For 13 point defects in crystals that contain niobium, the table gives the change in volume per atom and distance to the site's neighbours as calculated with SevenNet-0 in SevenNet 0.13.0.

```
crystal,crystal structure,defect,change in volume (%),mean distance to neighbours (Å)
Ba2TiNbO6,P4/mmm,"N-doped, cell of 30 atoms",0.80,1.91
Nb4O5,P4_2/nmc,10% N,0.26,2.13
Ti2NbN3,Immm,"10% W, −2% biaxial strain in the (010) plane",0.94,2.15
Hf2Nb2Mo2C5,Cm,25% W,0.15,2.18
TaNbCN,Amm2,"W-doped, cell of 24 atoms",-0.63,2.29
TaNbN2,Pmm2,"12.5% Sb, −1% biaxial strain in the (010) plane",1.37,2.37
Nb4C3,R-3m,"O-doped, cell of 28 atoms",0.45,2.37
TaNb3AsP3,Cm,"O-doped, cell of 24 atoms",-1.07,2.50
Ti5NbRu6,I4/mmm,20% Hf,2.55,2.78
Nb,bcc,"Zr-doped, cell of 32 atoms",0.62,2.94
Nb3Pb,Pm-3n,25% In,-0.57,3.02
Nb3Sn,Pm-3n,"Ti-doped, cell of 32 atoms",-0.25,3.09
NaNbSe2,P6_3/mmc,"12.5% Ba, +1.2% biaxial strain in the (0001) plane",1.43,3.10
```

The change in volume per atom and the distance to the site's neighbours show no clear relation in this table. The 3 crystals that contain titanium have a mean change in volume per atom of 1.43 %, and the others one of 0.18 %. Ti5NbRu6 with 20% Hf has the largest change in volume per atom in the table (2.55 %), and O-doped TaNb3AsP3 has the smallest change in volume per atom (-1.07 %).